For 18 crystals that contain sulfur, the density of states near the Fermi level, formation energy and density were calculated with r2SCAN, using VASP 6.6.1. The table collects the results. The column of mean atomic masses is derived from the formulas rather than computed.

```
crystal             DOS within 0.2 eV of the Fermi level (states/eV per atom)  formation energy (eV/atom)  mean atomic mass (u)  density (g/cm³)
CdPbS2 (P4/mmm)                                                          0.10                      -0.631                    96             6.78
Cd4TeSeS2 (C2/m)                                                         0.11                      -0.581                    90             6.50
Cd4SnTe2S3 (I4mm)                                                        0.14                      -0.482                    92             6.17
KLiTa2S6 (Cmmm)                                                          0.16                      -1.087                    60             4.70
Na2Mg3P2S (P4/mmm)                                                       0.17                      -0.699                    27             2.34
TaS4 (P4/mcc)                                                            0.20                      -0.634                    62             5.47
GaTlTeS (Fmmm)                                                           0.20                      -0.042                   108             6.59
ZnSnSeS (P4/mmm)                                                         0.21                      -0.406                    74             5.66
Cd4Te2SeS (C2/m)                                                         0.22                      -0.497                   102             6.79
HfPdTe2S2 (P2/m)                                                         0.23                      -0.712                   101             6.92
HgSnTeS (P4/mmm)                                                         0.24                      -0.123                   120             7.43
InS (NiAs type)                                                          0.32                      -0.487                    73             5.42
GaInS2 (P4/mmm)                                                          0.34                      -0.470                    62             5.10
LaTiSO2 (P4/mmm)                                                         0.37                      -2.816                    50             5.49
ZrS (NiAs type)                                                          0.39                      -1.766                    62             5.78
In2TeS (R-3m)                                                            0.49                      -0.426                    97             6.17
LiMoS2 (R-3m)                                                            0.57                      -0.917                    42             4.50
NbS (rock salt)                                                          0.90                      -0.610                    62             6.48
```

The density of states near the Fermi level does not follow the mean atomic mass in any clear way within this set. Nearly the same mean atomic mass does not mean the same density of states near the Fermi level, as CdPbS2 (96 u, 0.10 states/eV per atom) and In2TeS (97 u, 0.49 states/eV per atom) show. Calculations of this kind do not show whether all of these crystals can be made. Some of them exist only on paper.